This table gives calculated values of the defect formation energy and outward shift of the neighbours for 9 bismuth vacancies, with every calculation done in the unnamed plane-wave code at the PBEsol level.

| crystal | crystal structure | defect | defect formation energy (eV) | mean outward shift of neighbours (Å) |
|---|---|---|---|---|
| Bi2Se | P-3m1 | Bi vacancy (site 2 of 4), cell of 35 atoms | 1.443 | 0.12 |
| Na3Bi | P6_3/mmc | Bi vacancy, cell of 23 atoms | 1.461 | 0.14 |
| GeBi2Te4 | – | Bi vacancy (site 1 of 2), sheet, cell of 27 atoms | 1.531 | -0.06 |
| PtBi | NiAs type | Bi vacancy, cell of 47 atoms | 2.126 | 0.03 |
| LaNiBi | half-Heusler | Bi vacancy, cell of 23 atoms | 3.466 | 0.22 |
| YPdBi | half-Heusler | Bi vacancy, cell of 23 atoms | 3.770 | 0.08 |
| IrBiO4 | C2/c | Bi vacancy, cell of 35 atoms | 4.482 | -0.02 |
| Bi2SO2 | I4/mmm | Bi vacancy, cell of 24 atoms | 4.943 | 0.12 |
| LiBiO3 | R-3 | Bi vacancy, cell of 39 atoms | 10.126 | 0.31 |

Of all the crystals in the table, the Bi vacancy in LiBiO3 has the largest outward shift of the neighbours at 0.31 Å, while the Bi vacancy in GeBi2Te4 has the smallest outward shift of the neighbours at -0.06 Å. The defect formation energy does not follow the outward shift of the neighbours in any obvious pattern across this set of crystals.

The defects are taken to be neutral, and their energies are given for atoms exchanged with the pure elements.